Table of change in volume per atom and distance to the site's neighbours for silver-doped crystals

MACE-MPA-0 calculations in MACE 0.3.16 supplied the change in volume per atom and distance to the site's neighbours of the 12 silver-doped crystals in the following table.

| crystal | crystal structure | defect | change in volume (%) | mean distance to neighbours (Å) |
|---|---|---|---|---|
| Ba2TaBiO6 | R-3 | Ag-doped, cell of 30 atoms | -2.7 | 2.9208 |
| TiZnGa2 | P4/mmm | Ag-doped, cell of 32 atoms | 0.9 | 2.8125 |
| Cd5Te3Se2 | R3m | Ag-doped, cell of 30 atoms | -0.3 | 2.7853 |
| Mg2Cd4SeS5 | P3m1 | Ag-doped, cell of 36 atoms | 0.4 | 2.6155 |
| Mg2InCuS4 | I-42m | Ag-doped, cell of 32 atoms | 1.8 | 2.5521 |
| MgSiO3 | C2/m | Ag-doped, cell of 30 atoms | 2.8 | 2.4068 |
| CaIn2O4 | spinel | Ag-doped, cell of 28 atoms | -0.2 | 2.2898 |
| MgZnO2 | Pmn2_1 | Ag-doped, cell of 32 atoms | 2.1 | 2.2759 |
| SnSiO4 | Cmmm | Ag-doped, cell of 24 atoms | 5.4 | 2.1199 |
| Ba2CuHgO4 | P4/mmm | Ag-doped, cell of 32 atoms | 2.4 | 2.1161 |
| TiSiO4 | P321 | Ag-doped, cell of 36 atoms | 8.0 | 2.0677 |
| Si3GeO8 | Cmmm | Ag-doped, cell of 48 atoms | 2.9 | 2.0220 |

The change in volume per atom and the distance to the site's neighbours broadly run against each other: crystals whose change in volume per atom is larger mostly have a smaller distance to the site's neighbours. Ag-doped TiZnGa2 and Ag-doped CaIn2O4 do not fit the pattern. With 0.9 %, Ag-doped TiZnGa2 has a larger change in volume per atom than Ag-doped CaIn2O4 with -0.2 %, yet the distance to the site's neighbours of Ag-doped TiZnGa2 (2.8125 Å) is larger than that of Ag-doped CaIn2O4 (2.2898 Å). Another exception is found for Ag-doped MgSiO3 and Ag-doped MgZnO2. The change in volume per atom of Ag-doped MgSiO3 (2.8 %) is larger than that of Ag-doped MgZnO2 (2.1 %), whereas the distance to the site's neighbours of Ag-doped MgSiO3, at 2.4068 Å, is larger than the 2.2759 Å obtained for Ag-doped MgZnO2. Ag-doped TiSiO4 shows the largest change in volume per atom in the table (8.0 %), Ag-doped Ba2TaBiO6 the smallest (-2.7 %).